### Sulfur-doped crystals that contain nitrogen compared by change in volume per atom, distance to the site's neighbours and substitution energy

The table below lists the change in volume per atom, distance to the site's neighbours and substitution energy of 12 sulfur-doped crystals that contain nitrogen, as calculated with SevenNet-l3i5 in SevenNet 0.13.0.

| crystal | crystal structure | defect | change in volume (%) | mean distance to neighbours (Å) | substitution energy (eV) |
|---|---|---|---|---|---|
| YScAlN3 | P3m1 | S-doped, cell of 24 atoms | 5.13 | 2.42 | 0.39 |
| Si3Ge3N8 | P-6 | S-doped, cell of 28 atoms | 4.60 | 2.16 | 2.76 |
| Zr6CN3 | R3 | S-doped, cell of 30 atoms | 2.78 | 2.52 | 0.57 |
| Ta6CN2 | P-31m | S-doped, cell of 27 atoms | 3.31 | 2.36 | 1.72 |
| Ta5NbN3 | Cm | S-doped, cell of 27 atoms | 3.42 | 2.35 | 1.73 |
| Si3N4 | P6_3/m | S-doped, cell of 28 atoms | 4.03 | 2.11 | 3.62 |
| Sc3AlN4 | Cmmm | S-doped, cell of 32 atoms | 3.77 | 2.40 | 1.18 |
| Ta2CN | Cmc2_1 | S-doped, cell of 32 atoms | 2.27 | 2.41 | 1.79 |
| Zr4C3N | R-3m | S-doped, cell of 32 atoms | 2.70 | 2.52 | 1.17 |
| Ge3N4 | Fd-3m | S-doped, cell of 28 atoms | 5.13 | 2.31 | 1.72 |
| HfTi2N3 | P2/m | S-doped, cell of 24 atoms | 3.88 | 2.35 | 2.13 |
| Ti3CN2 | P-3m1 | S-doped, cell of 24 atoms | 3.51 | 2.30 | 1.98 |

In general, the substitution energy decreases as the distance to the site's neighbours increases, although the correspondence is not strict. S-doped Ta2CN departs from this trend. Its distance to the site's neighbours is larger than that of S-doped Ge3N4 (2.41 Å against 2.31 Å), yet its substitution energy is higher (1.79 eV against 1.72 eV).

S-doped YScAlN3 and S-doped Ta2CN have nearly the same distance to the site's neighbours, 2.42 Å and 2.41 Å, yet clearly different values of substitution energy, 0.39 eV and 1.79 eV. The mean distance to the site's neighbours is 2.42 Å among the 5 crystals that contain carbon and 2.30 Å among those that do not. All defects are taken to be neutral. Their energies are given for atoms exchanged with the pure elements.